In the table below, 10 crystals of space group P-3m1 are listed together with their mean nearest-neighbour distance, Young's modulus, elastic constant C33 and formation energy, which were calculated with LDA using Quantum ESPRESSO.

```
crystal    mean nearest-neighbour distance (Å)  Young's modulus (GPa)  C33 (GPa)  formation energy (eV/atom)
Sn3TeSe2                                 2.978                     79         78                      -0.382
AlIn2As3                                 2.705                     78        105                      -0.124
MgPb2S3                                  2.767                     89        111                      -0.895
Sr2CaF6                                  2.365                    103        141                      -4.191
ScInCu2O4                                1.876                    121        397                      -2.011
ScGaCu2O4                                1.860                    146        479                      -2.098
Hf2TiC3                                  2.228                    466        498                      -0.958
ScAlCu2O4                                1.855                    163        516                      -2.447
Hf2TaC3                                  2.247                    532        556                      -0.945
CrWMo2N4                                 2.099                    602        843                      -0.792
```

Crystals with a higher elastic constant C33 mostly have a higher Young's modulus as well. This does not hold for AlIn2As3 and Sn3TeSe2. The elastic constant C33 of AlIn2As3 is higher (105 GPa against 78 GPa), but its Young's modulus is lower (78 GPa against 79 GPa).